Defect formation energy and density of states near the Fermi level computed for molybdenum vacancies

Below you will find 11 molybdenum vacancies, each with its defect formation energy and density of states near the Fermi level as calculated in VASP with PBEsol.

| crystal | crystal structure | defect | defect formation energy (eV) | DOS within 0.4 eV of the Fermi level (states/eV per atom) |
|---|---|---|---|---|
| YNbMo4 | F-43m | Mo vacancy, cell of 23 atoms | 3.1 | 0.87 |
| WMo3 | R-3m | Mo vacancy, cell of 31 atoms | 3.0 | 0.58 |
| NbW3Mo3 | R3m | Mo vacancy (next to 3 Mo, 3 Nb and 2 W), cell of 27 atoms | 3.7 | 0.57 |
| CrMo3N4 | P-6m2 | Mo vacancy (site 1 of 2), cell of 31 atoms | 1.6 | 0.51 |
| IrMoO5 | Amm2 | Mo vacancy, +1.2% biaxial strain in the (001) plane, cell of 27 atoms | 8.9 | 0.48 |
| W3Mo2N5 | P-6m2 | Mo vacancy, cell of 39 atoms | −0.4 | 0.48 |
| W2MoN3 | P-6m2 | Mo vacancy, +2% biaxial strain in the (0001) plane, cell of 23 atoms | −0.9 | 0.46 |
| VMoN2 | P-3m1 | Mo vacancy, cell of 35 atoms | 1.9 | 0.44 |
| Ta2Mo2CN3 | P3m1 | Mo vacancy (site 2 of 2), cell of 31 atoms | 1.2 | 0.38 |
| TaWMo2C4 | P3m1 | Mo vacancy (site 2 of 2), cell of 31 atoms | 6.1 | 0.34 |
| TaMo3N4 | P-6m2 | Mo vacancy (site 1 of 2), cell of 31 atoms | 1.8 | 0.33 |

The Mo vacancy in IrMoO5 has the highest defect formation energy in the table, at 8.9 eV. The lowest defect formation energy belongs to the Mo vacancy in W2MoN3, at −0.9 eV. I could not find any clear connection between the density of states near the Fermi level and the defect formation energy in these crystals. Averaged over the 6 crystals that contain nitrogen, the defect formation energy is 0.9 eV. For the remaining crystals the mean is 5.0 eV. These are neutral defects, with energies given for exchange of atoms with the pure elements.